# Calculated distance to the site's neighbours and change in volume per atom of point defects in crystals that contain tantalum

This table gives calculated distance to the site's neighbours and change in volume per atom for 17 point defects in crystals that contain tantalum. The calculations used PBEsol and were run in GPAW.

| crystal | crystal structure | defect | mean distance to neighbours (Å) | change in volume (%) |
|---|---|---|---|---|
| TaNbC2 | P-3m1 | B-doped, cell of 32 atoms | 2.1974 | 0.59 |
| ZrTaC2 | R-3m | 25% W | 2.2104 | -1.09 |
| Ti2Ta3C5 | C2/m | 11.1% Nb | 2.2113 | -0.01 |
| Zr2TaC | P6_3/mmc | 12.5% O | 2.2780 | -0.22 |
| Hf3Ta2C5 | Immm | 20% B | 2.2975 | 1.76 |
| TaVBe2B2 | P-6m2 | Mo-doped, cell of 24 atoms | 2.3824 | 1.02 |
| TaB2 | P6/mmm | Ti-doped, cell of 24 atoms | 2.4001 | -0.89 |
| TaNb3P4 | Cm | 11.1% Mo | 2.4900 | -0.90 |
| TaP | I4_1md | 5.56% Nb | 2.5183 | 0.11 |
| TaNbP2 | Pc | 25% Si | 2.5504 | 1.65 |
| TaNbCo6 | P4/mmm | Hf-doped, cell of 32 atoms | 2.5801 | 0.61 |
| Ta5Si3 | P6_3/mcm | Mo-doped, cell of 32 atoms | 2.5980 | -0.58 |
| TaAs2 | C2/m | 8.33% P | 2.6526 | -0.86 |
| Ta3Fe | Fm-3m | V-doped, cell of 32 atoms | 2.6907 | -0.84 |
| TaWMo2 | P2/m | 25% Zr | 2.7763 | 0.91 |
| TaNbGa6 | P4/mmm | Cd-doped, cell of 32 atoms | 2.8444 | 1.09 |
| Ta | bcc | Hf-doped, cell of 32 atoms | 2.8923 | 0.54 |

The distance to the site's neighbours and the change in volume per atom show no clear relation in this table. In the table, 5 crystals contain carbon. Their mean distance to the site's neighbours is 2.2389 Å, compared with 2.6146 Å for the rest. Compare B-doped TaNbC2 and ZrTaC2 with 25% W. Their distance to the site's neighbours is nearly equal, 2.1974 Å and 2.2104 Å, while their change in volume per atom clearly differs, 0.59 % and -1.09 %.